### Calculated band gap and volume per atom for crystals that contain oxygen

The table below covers 17 crystals that contain oxygen and gives the band gap and volume per atom of each. r2SCAN calculations in the unnamed plane-wave code supply every value.

```
crystal     structure  band gap (eV)  volume per atom (Å³)
AuBO2            P3m1           0.00                 9.870
ZnCu5O6          Amm2           0.00                10.631
Al11InO17    P6_3/mmc           4.05                10.691
TiIr2WO8         Immm           0.00                10.824
YScNb2O8           P2           4.05                12.026
LaBO3            Pnma           5.26                12.397
La2ScFeO6         R-3           1.51                12.723
K2TiMoO6         Amm2           1.12                12.773
ReMoO6         P4/nmm           0.00                13.509
BaSrZrTiO6         Pm           2.90                13.618
Sr3Zr2NbO9      P-3m1           0.00                13.890
TaNbO5             Cm           2.65                13.908
Y2CO             R-3m           0.00                15.329
BaZn3O4          Cmmm           0.64                15.547
Zr2Ge2SO         P4mm           0.00                16.164
Ta3VO10          Amm2           2.33                16.245
TiGe3O8         P-4m2           4.34                21.593
```

In these data, the volume per atom does not follow the band gap in any clear way. The table's largest volume per atom belongs to TiGe3O8 (21.593 Å³), its smallest to AuBO2 (9.870 Å³).